# Crystals that contain chromium compared by density of states near the Fermi level and maximum atomic spin moment

Here we collect calculated density of states near the Fermi level and maximum atomic spin moment for 10 crystals that contain chromium. The calculations used LDA and were run in CP2K. Unlike the other columns, the mean atomic mass follows from the chemical formula and needs no calculation.

| crystal | DOS within 0.2 eV of the Fermi level (states/eV per atom) | mean atomic mass (u) | max. spin moment of an atom (μB) |
|---|---|---|---|
| CrAlF5 (Immm) | 0.207 | 24.9 | 3.953 |
| CrS2 (I-42d) | 0.460 | 38.7 | 2.194 |
| CrS2 (CdI2 type) | 0.643 | 38.7 | 2.433 |
| ZrCrN2 (P4/mmm) | 0.342 | 42.8 | 2.823 |
| ScMn2CrN (P4/mmm) | 0.833 | 44.2 | 1.452 |
| Cr3TlB4 (Pmmm) | 0.668 | 50.5 | 0.280 |
| Cr3GaP (Pm-3m) | 0.844 | 51.3 | 2.204 |
| CrHSe2 (Cmcm) | 0.172 | 52.7 | 3.240 |
| Cr2SeS (P4mm) | 0.846 | 53.8 | 0.294 |
| CrCo2Ge (Heusler) | 2.546 | 60.6 | 0.000 |

The maximum atomic spin moment and the density of states near the Fermi level tend to move in opposite directions here: a larger maximum atomic spin moment usually comes with a lower density of states near the Fermi level. Cr3GaP and Cr3TlB4 go against this trend. Cr3GaP has the larger maximum atomic spin moment of the two (2.204 μB against 0.280 μB), yet its density of states near the Fermi level (0.844 states/eV per atom) is higher than that of Cr3TlB4 (0.668 states/eV per atom). The maximum atomic spin moment is largest for CrAlF5 (3.953 μB) and smallest for CrCo2Ge (0.000 μB).